Computed density and maximum zone-centre phonon frequency without LO shift of crystals of space group Cmmm

The table below lists 9 crystals of space group Cmmm with their density and maximum zone-centre phonon frequency without LO shift. All of these values come from EAM calculations run in LAMMPS.

```
crystal   density (g/cm³)  max. phonon at Γ, no LO shift (cm⁻¹)
Al7Ag               3.697                                   297
FePd3              11.119                                   238
Fe4Co5Ni            8.472                                   321
CoAg3               9.937                                   220
Co3Pd               9.569                                   290
Fe4Co5Pt           10.249                                   319
NiAg7              10.252                                   192
Fe4Co5Pd            8.862                                   318
TaAg               13.259                                   167
```

The maximum zone-centre phonon frequency without LO shift and the density mostly pull in opposite directions here. Where the maximum zone-centre phonon frequency without LO shift is higher, the density is usually lower. Not every pair fits. For Fe4Co5Pt the maximum zone-centre phonon frequency without LO shift is 319 cm⁻¹ and for Al7Ag it is 297 cm⁻¹, so Fe4Co5Pt is ahead there. Its density, however, is higher: 10.249 g/cm³ for Fe4Co5Pt, 3.697 g/cm³ for Al7Ag. A quick split helps here: the 4 crystals that contain silver come to 219 cm⁻¹ in mean maximum zone-centre phonon frequency without LO shift, the others to 297 cm⁻¹.